For 12 single layers, the band gap and electron affinity were computed at the PW91 level in GPAW 26.7.0 and are listed here.

```
crystal,band gap (eV),electron affinity (eV)
ZrSe2,0.509,5.173
PtTe2,0.721,4.097
W3MoO8,1.190,5.299
HfS2,1.309,5.161
PbO2,1.343,6.830
GaSBr,1.474,5.002
Ga2TeS,1.484,4.163
BiSBr,1.696,5.124
GeS,1.730,3.395
SnBr2,2.169,4.390
AlP,2.295,3.089
Mg2GeBr6,3.129,3.486
```

The band gap ranged from 0.509 eV for ZrSe2 to 3.129 eV for Mg2GeBr6. The electron affinity and the band gap mostly moved in opposite directions: where the electron affinity was larger, the band gap was usually smaller. BiSBr and PtTe2 went against the tendency. The electron affinity was larger for BiSBr (5.124 eV) than for PtTe2 (4.097 eV), while the band gap of BiSBr (1.696 eV) was larger than that of PtTe2 (0.721 eV). For the 4 crystals that contain bromine, the mean band gap came to 2.117 eV, compared with 1.323 eV for the others. Although their electron affinities were close, 5.173 eV for ZrSe2 and 5.124 eV for BiSBr, the band gap differed clearly: 0.509 eV against 1.696 eV.